Calculated electronic permittivity, minimum optical phonon frequency, elastic constant C44 and effective hole mass for crystals of space group R3

Listed here are 16 crystals of space group R3, each with its electronic permittivity, minimum optical phonon frequency, elastic constant C44 and effective hole mass as calculated in VASP 6.6.1 at the PBEsol level.

| crystal | electronic relative permittivity | min. optical phonon at Γ (cm⁻¹) | C44 (GPa) | hole mass (mₑ) |
|---|---|---|---|---|
| ScAlGa2S6 | 9.60 | 80 | 27.9 | 0.9 |
| Sc2AlGaS6 | 9.15 | 82 | 23.7 | 0.4 |
| Hf3Si3N8 | 6.67 | 83 | 72.8 | 1.5 |
| Li2TaBiO6 | 6.16 | 156 | 94.8 | 2.1 |
| In3BiO6 | 5.68 | 107 | 52.9 | 2.3 |
| B6PN5 | 5.66 | 371 | 250.4 | 1.2 |
| Al5GaN6 | 4.74 | 199 | 106.4 | 0.7 |
| Li2TaPO6 | 4.66 | 187 | 158.9 | 2.3 |
| Li7VO6 | 4.63 | 177 | 72.5 | 1.1 |
| YGa2InO6 | 4.57 | 132 | 63.2 | 1.8 |
| Lu2GaInO6 | 4.56 | 121 | 66.4 | 1.9 |
| Mg2TiSiO6 | 4.06 | 242 | 89.9 | 1.6 |
| SiBPN4 | 3.80 | 192 | 36.7 | 1.1 |
| ScAl3O6 | 3.75 | 241 | 117.1 | 1.2 |
| MgZnSi2O6 | 3.49 | 154 | 66.1 | 2.2 |
| CsCdP3O6 | 3.46 | 65 | 21.4 | 1.1 |

The elastic constant C44 and the minimum optical phonon frequency broadly move together here, with a higher elastic constant C44 typically paired with a higher minimum optical phonon frequency. Hf3Si3N8 and SiBPN4 break the pattern: Hf3Si3N8 has the higher elastic constant C44 of the two (72.8 GPa versus 36.7 GPa), and still its minimum optical phonon frequency (83 cm⁻¹) is lower than that of SiBPN4 (192 cm⁻¹). The highest elastic constant C44 in the table belongs to B6PN5 (250.4 GPa), and the lowest to CsCdP3O6 (21.4 GPa). Calculations of this kind do not tell us whether all of these crystals can actually be made, and some of them exist only on paper.